# Table of maximum atomic spin moment and gap between filled and empty levels for aluminium vacancies

Each row of the table corresponds to one of 6 aluminium vacancies and gives its maximum atomic spin moment and gap between filled and empty levels. The values were calculated with LAK using VASP 6.6.1. Structural relaxation was done in a separate, earlier step with PBEsol, and the values here were computed on the resulting structures.

\begin{tabular}{lrrrr}
\hline
crystal & crystal structure & defect & max. spin moment of an atom (μB) & gap between filled and empty levels (eV) \\
\hline
Na3AlP2 & Ibam & Al vacancy, cell of 23 atoms & 0.296 & 0.00 \\
Al5InN6 & P2/m & Al vacancy (site 3 of 3), cell of 23 atoms & 0.411 & 0.00 \\
ScAl3O6 & R3 & Al vacancy (site 3 of 3), cell of 39 atoms & 0.454 & 0.02 \\
Al2O3 & R-3c & Al vacancy, cell of 39 atoms & 0.437 & 0.00 \\
ScAlO3 & R3c & Al vacancy, cell of 39 atoms & 0.442 & 0.11 \\
AlAs & zinc blende & Al vacancy, cell of 31 atoms & 0.293 & 0.30 \\
\hline
\end{tabular}

The Al vacancy in Na3AlP2 and the Al vacancy in AlAs have nearly the same maximum atomic spin moment, 0.296 μB and 0.293 μB, but clearly different gaps between filled and empty levels, 0.00 eV and 0.30 eV. The gaps between filled and empty levels do not follow the maximum atomic spin moments in any clear way across this set.